**A computational survey of Drude plasma energy, transverse speed of sound and longitudinal speed of sound in crystals of space group P4/mmm**

The Drude plasma energy, transverse speed of sound and longitudinal speed of sound of 8 crystals of space group P4/mmm were determined by PBEsol calculations in VASP and are presented below.

| crystal | Drude plasma energy (eV) | transverse speed of sound (km/s) | longitudinal speed of sound (km/s) |
|---|---|---|---|
| NiRuSi2 | 5.09 | 3.25 | 6.7 |
| TaNbAg2 | 7.01 | 1.81 | 4.3 |
| Co3Cu | 6.23 | 3.10 | 6.0 |
| NbV | 6.95 | 1.81 | 5.3 |
| AlRh2Mo | 5.20 | 3.79 | 6.7 |
| TiTa2Mo3 | 7.55 | 2.16 | 5.0 |
| Ti2NiW | 4.78 | 2.49 | 5.2 |
| CuPt | 6.77 | 2.09 | 4.4 |

- Crystals with a higher Drude plasma energy tend to have a lower transverse speed of sound.
- A counterexample is given by AlRh2Mo and Ti2NiW. With a Drude plasma energy of 5.20 eV, AlRh2Mo exceeds Ti2NiW (4.78 eV) in this respect, but its transverse speed of sound, 3.79 km/s, is higher than the 2.49 km/s found for Ti2NiW.
- The Drude plasma energy ranges from 4.78 eV for Ti2NiW to 7.55 eV for TiTa2Mo3.